What follows is a table of 11 crystals of space group Pmn2_1. The minimum direct gap and mean nearest-neighbour distance in it were calculated at the LDA level with SIESTA 5.4.2. Only the mean atomic mass is not a result of the calculations, since it is just the formula weight divided by the number of atoms.

| crystal | mean atomic mass (u) | minimum direct gap (eV) | mean nearest-neighbour distance (Å) |
|---|---|---|---|
| AgBiF4 | 65 | 1.8 | 2.3350 |
| Li3PO4 | 14 | 6.3 | 1.6824 |
| MgZn2S3 | 42 | 2.5 | 2.3309 |
| Cd2TeSe | 108 | 0.4 | 2.6643 |
| GaAlN2 | 31 | 3.2 | 1.8883 |
| Li3VO4 | 17 | 4.1 | 1.7899 |
| Mg2GaAgSe4 | 68 | 1.4 | 2.4711 |
| MgCd2S3 | 58 | 1.6 | 2.4670 |
| Pb2SeS | 131 | 0.2 | 2.9395 |
| MgHg2S3 | 87 | 0.4 | 2.4646 |
| GeSnSe2 | 87 | 0.8 | 2.6936 |

If you sort by minimum direct gap, Li3PO4 comes out on top with 6.3 eV and Pb2SeS at the bottom with 0.2 eV. On the whole, mean atomic mass and minimum direct gap move in opposite directions here. Where the mean atomic mass is higher, the minimum direct gap is usually smaller.

AgBiF4 and MgCd2S3 go against the trend. The mean atomic mass is higher for AgBiF4 (65 u versus 58 u), but the minimum direct gap of AgBiF4 (1.8 eV) is larger than that of MgCd2S3 (1.6 eV). The 4 crystals that contain selenium have a mean minimum direct gap of 0.7 eV, and the rest have a mean of 2.8 eV.